### Band gaps in a set of crystals of space group I4/mmm that contain oxygen

The table lists the band gaps of 10 crystals of space group I4/mmm that contain oxygen, calculated with PBEsol in FLEUR. Before these calculations, the structures were relaxed with a different method, r2SCAN. The column for mean atomic mass follows from the formula of each crystal and does not depend on the calculations.

| crystal | mean atomic mass (u) | band gap (eV) |
|---|---|---|
| Bi2TeO2 | 116 | 0.000 |
| Sr4Bi2O | 112 | 0.855 |
| Sr4Sb2O | 87 | 0.943 |
| Sr4As2O | 74 | 1.132 |
| Sr4P2O | 61 | 1.150 |
| Sr2Ca2As2O | 60 | 1.196 |
| Sr2PbO4 | 64 | 1.403 |
| Sr2TiO4 | 41 | 1.994 |
| Cs2HgO2 | 100 | 2.098 |
| BaO2 | 56 | 2.107 |

Crystals with a higher mean atomic mass mostly have a smaller band gap. Cs2HgO2 goes against this tendency: its mean atomic mass is higher than that of Sr4P2O (100 u against 61 u), yet its band gap is larger (2.098 eV against 1.150 eV). The series Sr4P2O 1.150 eV, Sr4As2O 1.132 eV, Sr4Sb2O 0.943 eV, Sr4Bi2O 0.855 eV differs in only one element, taken further down the same group each time, and the band gap decreases throughout.